Calculated mean nearest-neighbour distance and density for 11 crystals that contain niobium. Method r2SCAN, program VASP 6.6.1. The mean atomic mass column comes from the formula, not from the calculations.

| crystal | mean nearest-neighbour distance (Å) | mean atomic mass (u) | density (g/cm³) |
|---|---|---|---|
| TaNbW (Amm2) | 2.7930 | 153 | 14.729 |
| TaNbN (P4/nmm) | 2.2403 | 96 | 12.146 |
| TaNbN2 (Imm2) | 2.2225 | 75 | 11.560 |
| Hf2TiTaNbC5 (Imm2) | 2.2281 | 74 | 10.693 |
| Hf2Nb2Mo2C5 (Cm) | 2.1220 | 72 | 9.778 |
| TiTaNb2N4 (P3m1) | 2.1803 | 59 | 9.408 |
| Ti2Ta2NbC5 (R3m) | 2.2033 | 61 | 9.387 |
| Zr3Nb5Si8 (Pm) | 2.5345 | 60 | 6.192 |
| NaNbO3 (cubic perovskite) | 2.1366 | 33 | 4.428 |
| TaNbSe5 (Cmcm) | 2.4366 | 96 | 4.023 |
| TiNbO4 (Pmma) | 1.8939 | 34 | 3.122 |

Where the mean nearest-neighbour distance is larger, the mean atomic mass is mostly higher too. Counterexample: mean nearest-neighbour distance of Zr3Nb5Si8 is larger than that of TaNbN2 (2.5345 Å, 2.2225 Å), yet the mean atomic mass of Zr3Nb5Si8 is lower (60 u, 75 u). Another exception: the mean nearest-neighbour distance of TiTaNb2N4 is larger than that of Hf2Nb2Mo2C5 (2.1803 Å vs. 2.1220 Å), yet the mean atomic mass of TiTaNb2N4 is lower (59 u vs. 72 u).